# Calculated density of states near the Fermi level and density of crystals of three elements

Below are the density of states near the Fermi level and density of 14 crystals of three elements. They come from PBEsol calculations in the unnamed plane-wave code.

<table>
<tr><th>crystal</th><th>DOS within 0.2 eV of the Fermi level (states/eV per atom)</th><th>density (g/cm³)</th></tr>
<tr><td>Ti3TaGe2 (I4mm)</td><td>0.738</td><td>8.238</td></tr>
<tr><td>ScHfCu2 (P4/mmm)</td><td>1.110</td><td>8.829</td></tr>
<tr><td>V4C3O (R-3m)</td><td>0.502</td><td>5.991</td></tr>
<tr><td>LaMnGe (P4/nmm)</td><td>0.806</td><td>7.218</td></tr>
<tr><td>Ga3PN2 (P3m1)</td><td>0.067</td><td>5.298</td></tr>
<tr><td>Hg3BN3 (P4/mmm)</td><td>0.211</td><td>10.989</td></tr>
<tr><td>ZrCoF6 (Fm-3m)</td><td>0.929</td><td>3.396</td></tr>
<tr><td>HfTiSe4 (P-4m2)</td><td>0.117</td><td>6.884</td></tr>
<tr><td>Hf4CN3 (Pm-3m)</td><td>0.257</td><td>13.737</td></tr>
<tr><td>InPS2 (P-6m2)</td><td>0.309</td><td>4.457</td></tr>
<tr><td>BaMgSi (P4/nmm)</td><td>0.115</td><td>3.856</td></tr>
<tr><td>ZrTiSn2 (Pmn2_1)</td><td>0.388</td><td>7.432</td></tr>
<tr><td>TbYAl4 (P6/mmm)</td><td>1.563</td><td>4.819</td></tr>
<tr><td>Al2CuRu (Cmme)</td><td>0.481</td><td>6.917</td></tr>
</table>

For density of states near the Fermi level, TbYAl4 stands at the top with 1.563 states/eV per atom. Ga3PN2 stands at the bottom with 0.067 states/eV per atom. Density and density of states near the Fermi level vary without a clear pattern across the table. The mean density of states near the Fermi level is 0.178 states/eV per atom among the 3 crystals that contain nitrogen and 0.642 states/eV per atom among the remaining ones.